Density of states near the Fermi level, volume per atom and band gap across crystals of space group Ima2

For 6 crystals of space group Ima2 we calculated the density of states near the Fermi level, volume per atom and band gap with PBE in VASP, and the table collects those values.

```
crystal  DOS within 0.2 eV of the Fermi level (states/eV per atom)  volume per atom (Å³)  band gap (eV)
AlCuPt                                                       0.231                 14.12          0.000
SrZnPt                                                       0.428                 22.72          0.000
ZnGeN2                                                       0.030                 13.96          0.000
CoNiB                                                        1.070                  8.68          0.000
MgSnSb2                                                      0.462                 27.62          0.000
CaZnCd                                                       0.573                 24.13          0.000
```

If you try to match density of states near the Fermi level against volume per atom, nothing systematic comes out here. The volume per atom spans from 8.68 Å³ for CoNiB up to 27.62 Å³ for MgSnSb2.